The volume per atom, formation energy and density of 18 crystals that contain tungsten, calculated at the PBE level with GPAW, are listed in the table.

```
crystal       structure  volume per atom (Å³)  formation energy (eV/atom)  density (g/cm³)
HfWSi      half-Heusler                19.900                        0.59             10.9
NbW3              Fm-3m                16.480                       -0.07             16.2
TaW3Mo3              Cm                16.224                       -0.05             14.9
PtWGe             P-62m                15.713                        0.11             15.9
PtW              P4/mmm                15.570                       -0.16             20.2
Al4WMo             F222                15.465                       -0.13              6.9
Ru4WMo3           P-6m2                14.787                        0.07             12.3
NiPtW2             Pmmm                14.567                       -0.06             17.7
CoNi2WSi8          P2/m                14.190                       -0.18              5.7
W2MoSi5Ge            P1                13.917                       -0.25              9.0
WMoSi4             Cmme                13.664                       -0.41              7.9
Hf3WO8             Cmmm                12.571                       -2.92              9.3
TaWN2              P3m1                12.547                       -0.35             13.0
NbWO4              Pmmm                11.574                       -2.17              8.1
HfWCN            P4/mmm                11.160                       -0.65             14.4
NbW2C3            P-3m1                10.716                       -0.09             12.8
TaWN2             P-6m2                10.613                       -0.59             15.4
W5MoN6            P-6m2                10.301                       -0.13             14.8
```

In most cases, the volume per atom is larger where the formation energy is higher. This tendency is not followed by W5MoN6 and Hf3WO8. Although the formation energy of W5MoN6 is higher (-0.13 eV/atom against -2.92 eV/atom), its volume per atom of 10.301 Å³ is smaller than the 12.571 Å³ of Hf3WO8. Another deviation is observed for NbW2C3 relative to W2MoSi5Ge. The formation energy of NbW2C3 is higher, at -0.09 eV/atom compared with -0.25 eV/atom, whereas its volume per atom is smaller, at 10.716 Å³ compared with 13.917 Å³. The formation energies range from -2.92 eV/atom for Hf3WO8 to 0.59 eV/atom for HfWSi.